## Density, formation energy, volume per atom and density of states near the Fermi level of crystals of four elements

Below are the calculated density, formation energy, volume per atom and density of states near the Fermi level of 10 crystals of four elements. The calculations used PBE as implemented in VASP 6.6.1.

```
crystal     structure  density (g/cm³)  formation energy (eV/atom)  volume per atom (Å³)  DOS within 0.2 eV of the Fermi level (states/eV per atom)
Ca2Li2SbAs       Pmm2            3.371                       -0.84                 23.87                                                       0.19
La2FeMoGe2      P-4m2            7.242                       -0.38                 21.97                                                       1.03
Li2Mg3As2S     P4/mmm            3.075                       -0.76                 18.13                                                       0.19
InAuPd3Sn        P3m1           11.780                       -0.43                 17.62                                                       0.42
VPtSiGe            Pm            9.352                       -0.39                 15.39                                                       0.64
Ti3CoSi3Ge         Pm            5.146                       -0.51                 14.50                                                       0.61
NbAlCoNi         P4mm            7.581                       -0.41                 13.01                                                       0.67
NbCrAlC        P6_3mc            5.906                       -0.34                 12.93                                                       0.56
MgZrOs2C4        P4mm            9.197                        0.33                 12.28                                                       0.51
CdCo4PbB4        Cmmm            8.854                        0.01                 11.23                                                       0.65
```

Crystals with a larger volume per atom tend to have a lower formation energy, though not in every case. The tendency does not hold for La2FeMoGe2 and Ti3CoSi3Ge. Although the volume per atom of La2FeMoGe2 is larger (21.97 Å³ compared with 14.50 Å³), its formation energy of -0.38 eV/atom is higher than the -0.51 eV/atom of Ti3CoSi3Ge.